Calculated formation energy and lattice parameter a of crystals of space group R-3m that contain iodine

This table records the formation energy and lattice parameter a calculated for 7 crystals of space group R-3m that contain iodine. GPAW 26.7.0 was used with PBE throughout.

```
crystal  formation energy (eV/atom)  a (Å)
Cs2IF                       −2.0842   4.81
Ag2IF                       −0.5926   4.31
Cu2ICl                      −0.1047   3.93
CsRbI2                      −1.6563   5.42
Pb2IN                        0.1630   3.93
Ag2ICl                      −0.3494   4.22
SrMgI4                      −1.3036   5.98
```

In most cases, a larger lattice parameter a went with a lower formation energy. The tendency did not hold for SrMgI4 and Cs2IF. SrMgI4 had a lattice parameter a of 5.98 Å and a formation energy of −1.3036 eV/atom, while Cs2IF had 4.81 Å and −2.0842 eV/atom, so the larger lattice parameter a came with the higher formation energy. No crystal in the table had a formation energy above that of Pb2IN, which was 0.1630 eV/atom, or below that of Cs2IF, which was −2.0842 eV/atom.